None of the numbers in this table were measured. They are the density and volume per atom of 11 crystals that contain arsenic, computed with PBE in VASP. Only the mean atomic mass does not come from the calculations, since it is determined by the formula.

| crystal | density (g/cm³) | mean atomic mass (u) | volume per atom (Å³) |
|---|---|---|---|
| Al2As (P4mm) | 3.6 | 43 | 19.8 |
| B3As4 (I-43d) | 5.0 | 47 | 15.6 |
| AlAs2 (I4/mmm) | 4.7 | 59 | 21.0 |
| AlAs3 (Pm-3n) | 5.5 | 63 | 18.9 |
| Y2AsN (P4/mmm) | 5.5 | 67 | 20.1 |
| As7O (Fm-3m) | 6.4 | 68 | 17.6 |
| GaAs5 (P-62m) | 6.0 | 74 | 20.4 |
| Sn5As3 (P4/mmm) | 6.9 | 102 | 24.5 |
| BaIn2As2 (P2/m) | 5.5 | 103 | 31.1 |
| Ta2As5 (P6/mmm) | 7.7 | 105 | 22.6 |
| AsTe2 (P-4m2) | 5.8 | 110 | 31.4 |

There is a general tendency in the table for a larger volume per atom to go along with a higher mean atomic mass. One exception is AlAs2. Its volume per atom of 21.0 Å³ is larger than the 17.6 Å³ of As7O, but its mean atomic mass, at 59 u, is lower than that of As7O, at 68 u. Of all the crystals in the table, AsTe2 has the largest volume per atom, at 31.4 Å³, and B3As4 has the smallest, at 15.6 Å³.

It is known that PBE gives slightly too large volumes, and hence slightly too low densities.